# Point defects in crystals that contain aluminium and their calculated defect formation energy, outward shift of the neighbours and maximum shift of a host atom

We list below the defect formation energy, outward shift of the neighbours and maximum shift of a host atom of 13 point defects in crystals that contain aluminium. None of these numbers is measured: all come from PET-OMat-S calculations run in UPET.

```json
[
  {"crystal": "Al2Ga4PN5", "crystal structure": "P3m1", "defect": "Ga vacancy (site 3 of 4), cell of 35 atoms", "defect formation energy (eV)": -0.5, "mean outward shift of neighbours (Å)": -0.31, "max. shift of a host atom (Å)": 0.47},
  {"crystal": "Y3Sc2Al3O12", "crystal structure": "Ia-3d", "defect": "Y-on-Sc antisite, cell of 80 atoms", "defect formation energy (eV)": 0.5, "mean outward shift of neighbours (Å)": 0.11, "max. shift of a host atom (Å)": 0.11},
  {"crystal": "Al2Ga3InN6", "crystal structure": "P3m1", "defect": "In-on-Ga antisite (site 1 of 3), cell of 36 atoms", "defect formation energy (eV)": 1.4, "mean outward shift of neighbours (Å)": 0.16, "max. shift of a host atom (Å)": 0.16},
  {"crystal": "AlGaSbAs", "crystal structure": "P3m1", "defect": "Al-on-As antisite, cell of 36 atoms", "defect formation energy (eV)": 2.0, "mean outward shift of neighbours (Å)": 0.01, "max. shift of a host atom (Å)": 0.09},
  {"crystal": "AlGa2As2P", "crystal structure": "I-4m2", "defect": "Al-on-P antisite, +2% biaxial strain in the (001) plane, cell of 30 atoms", "defect formation energy (eV)": 2.3, "mean outward shift of neighbours (Å)": 0.10, "max. shift of a host atom (Å)": 0.13},
  {"crystal": "AlCuS2", "crystal structure": "I-42d", "defect": "Cu-on-Al antisite, cell of 32 atoms", "defect formation energy (eV)": 2.3, "mean outward shift of neighbours (Å)": 0.01, "max. shift of a host atom (Å)": 0.10},
  {"crystal": "Al4Ga2As5P", "crystal structure": "P3m1", "defect": "As vacancy (site 2 of 5), cell of 35 atoms", "defect formation energy (eV)": 3.0, "mean outward shift of neighbours (Å)": -0.23, "max. shift of a host atom (Å)": 0.28},
  {"crystal": "Al8As5P3", "crystal structure": "R3m", "defect": "Al vacancy (site 8 of 8), cell of 47 atoms", "defect formation energy (eV)": 3.8, "mean outward shift of neighbours (Å)": -0.19, "max. shift of a host atom (Å)": 0.27},
  {"crystal": "Al4GaInN6", "crystal structure": "Cm", "defect": "N vacancy (site 3 of 6), cell of 35 atoms", "defect formation energy (eV)": 3.9, "mean outward shift of neighbours (Å)": -0.01, "max. shift of a host atom (Å)": 0.09},
  {"crystal": "YAl2N3", "crystal structure": "Cmc2_1", "defect": "N vacancy (5-fold site), cell of 35 atoms", "defect formation energy (eV)": 4.1, "mean outward shift of neighbours (Å)": -0.06, "max. shift of a host atom (Å)": 0.10},
  {"crystal": "ZrHfAl4C5", "crystal structure": "R3m", "defect": "Al vacancy (site 4 of 4), cell of 32 atoms", "defect formation energy (eV)": 5.2, "mean outward shift of neighbours (Å)": 0.15, "max. shift of a host atom (Å)": 0.15},
  {"crystal": "Sc2AlN3", "crystal structure": "P-3m1", "defect": "Al vacancy, cell of 23 atoms", "defect formation energy (eV)": 7.8, "mean outward shift of neighbours (Å)": 0.12, "max. shift of a host atom (Å)": 0.12},
  {"crystal": "Al5GaN6", "crystal structure": "Cm", "defect": "Al vacancy (site 2 of 5), cell of 35 atoms", "defect formation energy (eV)": 9.4, "mean outward shift of neighbours (Å)": 0.19, "max. shift of a host atom (Å)": 0.20}
]
```

If we take the 4 crystals that contain phosphorus, their maximum shift of a host atom averages 0.29 Å. For the rest of the table the average is 0.12 Å. In this table, the outward shift of the neighbours and the maximum shift of a host atom show no clear relation to each other.